Calculated band gaps for crystals that contain tin

In this experiment 14 crystals that contain tin were calculated with G0W0@PBE in VASP, and their band gaps are set out below. Before these calculations, all structures were relaxed with r2SCAN. Only the mean atomic mass is not a computed value. It is given by the formula of each crystal.

| crystal | structure | band gap (eV) | mean atomic mass (u) |
|---|---|---|---|
| HfSnO4 | P4/nbm | 4.509 | 60 |
| Si7Sn | I-42m | 0.927 | 39 |
| SnO2 | Pbcn | 2.703 | 50 |
| Si4Ge3Sn | Pmm2 | 0.828 | 56 |
| Si2Ge3Sn | Cc | 0.758 | 65 |
| Tl2SnAs2S6 | P-3 | 1.684 | 79 |
| Ge3SnO8 | P2/m | 3.131 | 39 |
| SnSiO4 | Pmmm | 3.818 | 35 |
| WSnO5 | Pm | 1.641 | 55 |
| HfSnO4 | P4/mmm | 1.941 | 60 |
| HfSnO4 | Cmmm | 3.979 | 60 |
| SnSiO4 | Pnc2 | 4.501 | 35 |
| Si3Sn | C2/m | 0.568 | 51 |
| Ba2TiSnO6 | P4/mmm | 3.400 | 54 |

The largest band gap belongs to HfSnO4 (P4/nbm) (4.509 eV) and the smallest to Si3Sn (0.568 eV). Ordering the crystals by mean atomic mass does not bring the band gap into any recognisable order. For WSnO5 and Ba2TiSnO6 the mean atomic mass is nearly equal (55 u, 54 u), while the band gap differs markedly (1.641 eV, 3.400 eV).